**Distance to the site's neighbours and change in volume per atom of point defects in crystals that contain oxygen: calculated values**

We calculated the distance to the site's neighbours and change in volume per atom of 18 point defects in crystals that contain oxygen with PBEsol, running VASP 6.6.1, and the values are set out in the table below.

```
crystal,crystal structure,defect,mean distance to neighbours (Å),change in volume (%)
MgZn2O3,P3m1,"Ni-doped, cell of 36 atoms",1.95,-0.183
ZnAl2O4,spinel,"Ga-doped, cell of 28 atoms",1.97,1.647
NaFeO2,C2/m,"Ni-doped, cell of 32 atoms",2.07,-1.065
NaNO3,R-3c,"Li-doped, cell of 40 atoms",2.21,-3.089
LiInO2,I4_1/amd,"Zn-doped, cell of 32 atoms",2.13,1.405
KLaTa2O6,P4/mmm,"F-doped, cell of 30 atoms",2.12,0.901
Li2TiSiO5,P4/nmm,"Bi-doped, cell of 36 atoms",2.06,4.480
In2CdO4,spinel,"N-doped, cell of 28 atoms",2.19,0.318
K2Sn2O3,I2_13,"Ge-doped, cell of 28 atoms",1.88,-1.240
ZrTiO4,Pmma,12.5% Nb,1.99,0.795
Na3AgO,Pm-3m,"Cd-doped, cell of 35 atoms",3.35,0.722
BaSrZrTiO6,I-4,"Y-doped, cell of 40 atoms",2.20,1.717
In2Si2O7,C2/m,"Ge-doped, cell of 33 atoms",1.74,1.303
Al4CO4,Cmc2_1,12.5% Pb,2.30,5.455
MgZn3Cd4O8,Pm,25% Ga,1.92,-3.096
Li3AlGa2O6,C2/m,"Zn-doped, cell of 48 atoms",2.15,2.652
IrWO4,Cmmm,"Cr-doped, cell of 24 atoms",1.98,-1.761
SnSiO4,P2_1,"Ta-doped, cell of 24 atoms",1.96,10.441
```

- The distance to the site's neighbours ranged from 1.74 Å for Ge-doped In2Si2O7 to 3.35 Å for Cd-doped Na3AgO.
- Between the distance to the site's neighbours and the change in volume per atom, no clear relation could be made out for these crystals.
- The crystals Ni-doped MgZn2O3 and Ta-doped SnSiO4 had nearly the same distance to the site's neighbours, 1.95 Å and 1.96 Å, but clearly different values of the change in volume per atom: -0.183 % and 10.441 %.
- Crystals that contain sodium, of which there were 3, had a mean distance to the site's neighbours of 2.54 Å, compared with 2.04 Å for all others.